Below are 15 crystals of space group I-4m2 that contain arsenic with their minimum direct gap, volume per atom and density, calculated with r2SCAN using GPAW.

<table>
<tr><th>crystal</th><th>minimum direct gap (eV)</th><th>volume per atom (Å³)</th><th>density (g/cm³)</th></tr>
<tr><td>AlGa2As2P</td><td>1.810</td><td>22.1</td><td>4.347</td></tr>
<tr><td>Ga2BSbAs2</td><td>0.412</td><td>21.3</td><td>5.469</td></tr>
<tr><td>Ga2InAsP2</td><td>1.171</td><td>23.0</td><td>4.710</td></tr>
<tr><td>Al2GaAsP2</td><td>2.062</td><td>21.3</td><td>3.379</td></tr>
<tr><td>Sc2AsPO8</td><td>5.013</td><td>11.1</td><td>4.036</td></tr>
<tr><td>Al2InSbAs2</td><td>1.137</td><td>26.8</td><td>4.551</td></tr>
<tr><td>AlGa2As2N</td><td>0.380</td><td>18.5</td><td>4.932</td></tr>
<tr><td>Al3Sb2As</td><td>1.352</td><td>27.1</td><td>4.076</td></tr>
<tr><td>In3As2P</td><td>0.375</td><td>27.5</td><td>5.289</td></tr>
<tr><td>AlGa2SbAs2</td><td>0.755</td><td>24.8</td><td>4.896</td></tr>
<tr><td>AlGa2As3</td><td>1.387</td><td>22.9</td><td>4.724</td></tr>
<tr><td>Al2GaAs2P</td><td>1.838</td><td>22.1</td><td>3.811</td></tr>
<tr><td>Al2CuAsSe2</td><td>1.148</td><td>22.1</td><td>4.383</td></tr>
<tr><td>Al2InAsP2</td><td>2.139</td><td>23.0</td><td>3.684</td></tr>
<tr><td>AlGa2AsP2</td><td>1.831</td><td>21.3</td><td>3.938</td></tr>
</table>

The minimum direct gap mostly goes down as the density goes up. Compare AlGa2As3 and Al2CuAsSe2. The density is 4.724 g/cm³ for AlGa2As3 and 4.383 g/cm³ for Al2CuAsSe2, so AlGa2As3 has the higher density. Still, its minimum direct gap of 1.387 eV is larger than the 1.148 eV of Al2CuAsSe2. Compare Sc2AsPO8 and Al3Sb2As. Their density is nearly equal, 4.036 g/cm³ and 4.076 g/cm³, while their minimum direct gap clearly differs, 5.013 eV and 1.352 eV.